This table lists density of states near the Fermi level, Fermi velocity and formation energy for 12 crystals of space group R-3m. All values were calculated with rev-vdW-DF2 in CP2K.

```
crystal  DOS within 0.2 eV of the Fermi level (states/eV per atom)  mean Fermi velocity (×10⁵ m/s)  formation energy (eV/atom)
LuZrN2                                                        0.24                             8.2                      -2.085
YZrN2                                                         0.24                             8.3                      -2.044
LaZrN2                                                        0.27                             7.4                      -1.776
Hf2CN                                                         0.22                             9.2                      -1.691
TiNbN2                                                        0.43                             7.1                      -1.603
Zr2CN                                                         0.26                             8.2                      -1.563
Ca2N                                                          0.30                             4.6                      -0.897
Sr2N                                                          0.33                             4.7                      -0.697
Ba2N                                                          0.58                             3.0                      -0.578
Mo2N                                                          0.58                             4.0                      -0.387
PtTe                                                          0.51                             7.4                      -0.224
TiTa                                                          1.51                             4.1                       0.150
```

The densities of states near the Fermi level mostly run against the Fermi velocities. A crystal with a higher Fermi velocity usually has a lower density of states near the Fermi level. PtTe and Ca2N run against this tendency. The Fermi velocity of PtTe is higher, at 7.4 ×10⁵ m/s against 4.6 ×10⁵ m/s. Yet its density of states near the Fermi level is higher, at 0.51 states/eV per atom against 0.30 states/eV per atom.